This table holds calculated effective electron mass and band gap for 12 crystals of three elements. The calculations were done in VASP at the PBE level.

```
crystal          electron mass (mₑ)  band gap (eV)
OsTeSe (Pmn2_1)                0.43          0.656
SiCO4 (C222_1)                 0.57          6.384
Mg3Ga2N4 (C2/c)                0.17          1.390
GaSbO4 (P3_121)                0.41          2.154
ZrHfO4 (P2_1)                  1.52          3.712
Al5SbAs4 (R3m)                 0.10          0.637
Cu6Br5Cl (P31m)                0.15          0.484
PbSO4 (Pmn2_1)                 0.79          4.076
Cs5RbBr6 (P2/m)                0.33          4.167
AlPO4 (I-4)                    0.56          5.654
Cu6BrCl5 (P31m)                0.21          0.550
GaInP2 (Pmc2_1)                0.07          0.824
```

On the whole, a larger band gap goes together with a larger effective electron mass in this table. One exception is AlPO4. Its band gap is larger than that of ZrHfO4 (5.654 eV against 3.712 eV), and still its effective electron mass, at 0.56 mₑ, is smaller than that of ZrHfO4, at 1.52 mₑ.

Another such case is GaInP2 compared with Cu6BrCl5. The band gap of GaInP2, 0.824 eV, is larger than the 0.550 eV found for Cu6BrCl5, yet the effective electron mass of GaInP2 (0.07 mₑ) is smaller than that of Cu6BrCl5 (0.21 mₑ). Of the crystals in the table, ZrHfO4 has the largest effective electron mass (1.52 mₑ) and GaInP2 the smallest (0.07 mₑ).